This table covers 13 films that contain oxygen. For each, the ionisation energy, mean nearest-neighbour distance and band gap were computed with PBEsol. The unnamed code was used.

```
crystal        crystal structure                   film  ionisation energy (eV)  mean nearest-neighbour distance (Å)  band gap (eV)
WO3(100)                  P4/ncc                 13.1 Å                     8.6                               1.7949           1.10
TaGaO4(110)             I4_1/amd                  4.5 Å                     8.0                               1.9198           2.54
SiGeO4(010)                 Cmmm                  6.1 Å                     8.0                               1.7777           2.54
V2O5(100)                   Pmmn                  7.1 Å                     7.6                               1.6654           1.99
NbGaO4(010)                 P2/c                 11.1 Å                     7.4                               1.8907           2.68
NbAlO4(010)                 Pnc2                 11.5 Å                     7.3                               1.8478           2.99
GeTe2O6(010)              P2_1/c                 13.8 Å                     6.8                               1.8894           2.56
Ge3S2O4(101)                   –  7 Å, S at the surface                     6.3                               1.9476           1.04
CdO(10-10)              wurtzite                 15.7 Å                     5.7                               2.1464           0.17
Cu2O(311)                  Pn-3m                  5.1 Å                     5.3                               1.8334           0.72
LaY3O6(11-20)               P3m1                  3.7 Å                     4.5                               2.1314           2.90
La2O3(11-20)               P-3m1                  3.9 Å                     4.1                               2.2315           2.78
CsRbO2(100)                 Imm2                  8.4 Å                     1.9                               2.1171           0.99
```

The band gap and the ionisation energy are not related in any clear way here. At the top of the range in band gap stands NbAlO4(010), with 2.99 eV. At the bottom stands CdO(10-10), with 0.17 eV.